Table of elastic constant C44, band gap and Poisson's ratio for crystals with the zinc-blende structure

Below are the elastic constant C44, band gap and Poisson's ratio of 8 crystals with the zinc-blende structure. Every value was computed with optB86b-vdW using VASP.

```
crystal,C44 (GPa),band gap (eV),Poisson's ratio
GaN,150,1.7,0.258
SiC,239,1.4,0.165
CdSe,20,0.4,0.374
ScN,69,2.4,0.365
GaSb,37,0.0,0.251
CdTe,18,0.6,0.354
AlSb,36,1.2,0.268
InSb,25,0.0,0.296
```

Broadly speaking, crystals whose elastic constant C44 is higher mostly have a lower Poisson's ratio. This does not hold for ScN and AlSb. The elastic constant C44 of ScN is higher (69 GPa against 36 GPa), but its Poisson's ratio of 0.365 is higher than the 0.268 of AlSb. SiC has the highest elastic constant C44 in the table, at 239 GPa, while CdTe has the lowest elastic constant C44, at 18 GPa.